Calculated Debye temperature and volume per atom of crystals that contain scandium

The table lists the Debye temperature and volume per atom of 8 crystals that contain scandium, calculated with PBE in the unnamed plane-wave code.

```
crystal            elastic Debye temperature (K)  volume per atom (Å³)
MgScTlAg (F-43m)                           228.9                21.119
Sc3Ga5N8 (P3m1)                            526.4                12.835
ScZn2Ga3O8 (R-3m)                          542.5                11.133
Sc3Zn2GaO8 (R-3m)                          571.5                11.834
ScHfN2 (P4/nmm)                            626.9                11.594
Sc4GaN5 (R-3m)                             742.8                11.128
Sc4AlInN6 (C2/m)                           744.5                11.263
Sc2AlGaN4 (Cm)                             763.8                10.391
```

Crystals with a higher Debye temperature tend to have a smaller volume per atom. One counterexample is ScHfN2, whose Debye temperature of 626.9 K is higher than that of ScZn2Ga3O8 (542.5 K), although its volume per atom, 11.594 Å³, is larger than the 11.133 Å³ of ScZn2Ga3O8. The largest volume per atom in the table belongs to MgScTlAg (21.119 Å³), the smallest to Sc2AlGaN4 (10.391 Å³).